For 6 crystals of space group F-43m that contain oxygen, density, band gap and lattice parameter a were computed with CP2K 2026.2 at the PBE+D3(BJ) level and are collected below. Unlike the other columns, the mean atomic mass comes from the formula alone.

| crystal | density (g/cm³) | band gap (eV) | mean atomic mass (u) | a (Å) |
|---|---|---|---|---|
| ZnSO4 | 2.2 | 4.0 | 26.9 | 7.8831 |
| BaMgCdTeO6 | 6.3 | 0.2 | 49.8 | 8.0525 |
| BaCaMgTeO6 | 5.4 | 1.7 | 42.5 | 8.0566 |
| BaSrMgTeO6 | 5.9 | 1.6 | 47.3 | 8.1160 |
| HgSO4 | 3.2 | 1.3 | 49.4 | 8.5381 |
| ZnIn4CdO8 | 6.6 | 1.0 | 54.6 | 9.1670 |

In general, mean atomic mass and lattice parameter a rise together in this set. This does not hold for BaMgCdTeO6 and BaSrMgTeO6: BaMgCdTeO6 has the higher mean atomic mass (49.8 u against 47.3 u), but its lattice parameter a is smaller (8.0525 Å against 8.1160 Å).